For 6 crystals of space group I4/m, we collect here the band gap and effective electron mass as obtained from optB88-vdW calculations carried out in VASP 6.6.1. The structures used here had previously been relaxed with PBEsol. The mean atomic mass simply reflects the formula of each crystal and is not a calculated result.

| crystal | mean atomic mass (u) | band gap (eV) | electron mass (mₑ) |
|---|---|---|---|
| Ca2ZrSnO6 | 38.6 | 4.3 | 0.568 |
| B2Te5 | 94.2 | 0.6 | 0.332 |
| ZrSnPb2O6 | 72.0 | 2.4 | 0.321 |
| ZrHfPb2O6 | 78.0 | 2.2 | 0.312 |
| In2Te5 | 123.9 | 0.7 | 0.305 |
| Ga2Te5 | 111.1 | 0.7 | 0.156 |

A larger band gap generally goes along with a lower mean atomic mass in this set. Among the departures from this tendency is In2Te5. Its band gap of 0.7 eV exceeds the 0.6 eV of B2Te5, whereas its mean atomic mass (123.9 u) is higher than the 94.2 u found for B2Te5. Among these crystals, Ca2ZrSnO6 has the largest band gap, at 4.3 eV, while B2Te5 has the smallest, at 0.6 eV. For the 3 entries that contain tellurium, the mean band gap comes to 0.7 eV. The other entries average 3.0 eV.

Whether all of these crystals can be prepared is not something these calculations can show, and a number of them exist only on paper.